**Results for films with (11-20) faces: surface energy and mean nearest-neighbour distance**

The table below lists the surface energy and mean nearest-neighbour distance of 13 films with (11-20) faces, calculated with SevenNet-0+D3(BJ) in SevenNet.

| crystal | crystal structure | film | surface energy (J/m²) | mean nearest-neighbour distance (Å) |
|---|---|---|---|---|
| Al2AsP(11-20) | P3m1 | 7.8 Å | 0.89 | 2.370 |
| LiAlO2(11-20) | R-3m | 5.6 Å | 2.32 | 1.857 |
| LiNbO3(11-20) | R3c | 10.4 Å | 1.27 | 1.898 |
| La2SeO2(11-20) | P-3m1 | 8.1 Å | 0.99 | 2.454 |
| Ga5As3P2(11-20) | R3m | 7.9 Å | 0.85 | 2.381 |
| Mg2ZnCdS4(11-20) | P3m1 | 10.1 Å | 0.71 | 2.384 |
| MgSnO3(11-20) | R-3 | 10.6 Å | 1.74 | 2.023 |
| LiBiO3(11-20) | R-3c | 5.4 Å | 1.16 | 1.990 |
| MgZnO2(11-20) | P3m1 | 6.5 Å | 1.44 | 1.923 |
| ZnCdTeSe(11-20) | R3m | 6.6 Å | 0.44 | 2.523 |
| MgCdS2(11-20) | R3m | 8.1 Å | 0.70 | 2.426 |
| InGaZnO4(11-20) | R3m | 8.4 Å | 1.21 | 1.958 |
| Ga2AsP(11-20) | R3m | 3.9 Å | 0.76 | 2.358 |

The surface energy and the mean nearest-neighbour distance broadly move in opposite directions: crystals with a higher surface energy mostly show a smaller mean nearest-neighbour distance. La2SeO2(11-20) and Ga2AsP(11-20) go against this tendency. La2SeO2(11-20) has the higher surface energy (0.99 J/m² against 0.76 J/m²), yet its mean nearest-neighbour distance is larger (2.454 Å against 2.358 Å). In terms of mean nearest-neighbour distance, the extremes are ZnCdTeSe(11-20) (2.523 Å) and LiAlO2(11-20) (1.857 Å).